Computed lattice parameter a and density for crystals of space group P3m1 that contain nitrogen

For 18 crystals of space group P3m1 that contain nitrogen, the lattice parameter a and density were calculated with r2SCAN+rVV10. The calculations were performed with VASP 6.6.1, and the results are collected in the table. The mean atomic mass is not a calculated quantity. It follows directly from the chemical formula.

| crystal | mean atomic mass (u) | a (Å) | density (g/cm³) |
|---|---|---|---|
| Al2B4PN5 | 17 | 2.654 | 2.95 |
| Al3B5P2N6 | 18 | 2.951 | 2.23 |
| AlB3P2N2 | 19 | 2.580 | 2.69 |
| Al2GaB3N6 | 20 | 2.797 | 4.06 |
| Al2PN | 25 | 3.475 | 2.76 |
| AlGa2BN4 | 29 | 2.944 | 5.32 |
| AlB5Sb2N4 | 32 | 2.802 | 4.27 |
| Ga3B3SbN5 | 36 | 2.864 | 5.66 |
| CrMoCN | 43 | 2.803 | 7.84 |
| Al3In3PN5 | 44 | 3.432 | 5.08 |
| ScInN2 | 47 | 3.549 | 5.23 |
| ZrHfTi2Nb2N6 | 53 | 3.114 | 8.19 |
| Al4Ga2Sb3N3 | 55 | 3.125 | 5.16 |
| HfTiNbN3 | 60 | 3.115 | 9.37 |
| Ga3Sb2As3N4 | 61 | 3.153 | 5.90 |
| InFeAsN | 65 | 2.986 | 6.80 |
| GaInAsN | 68 | 3.669 | 6.02 |
| In2Sb3As4N3 | 78 | 3.205 | 6.22 |

- Of the crystals listed, HfTiNbN3 has the highest density (9.37 g/cm³) and Al3B5P2N6 the lowest density (2.23 g/cm³).
- In general, a higher mean atomic mass is accompanied by a higher density.
- Counter to this tendency, the density of Al4Ga2Sb3N3 (5.16 g/cm³) is lower than that of CrMoCN (7.84 g/cm³), even though the mean atomic mass of Al4Ga2Sb3N3 is higher (55 u vs 43 u).
- Although the atoms of Al4Ga2Sb3N3 are heavier, Al4Ga2Sb3N3 is the less dense of the two, because they take up more room (17.548 Å³ per atom against 9.209 Å³ for CrMoCN).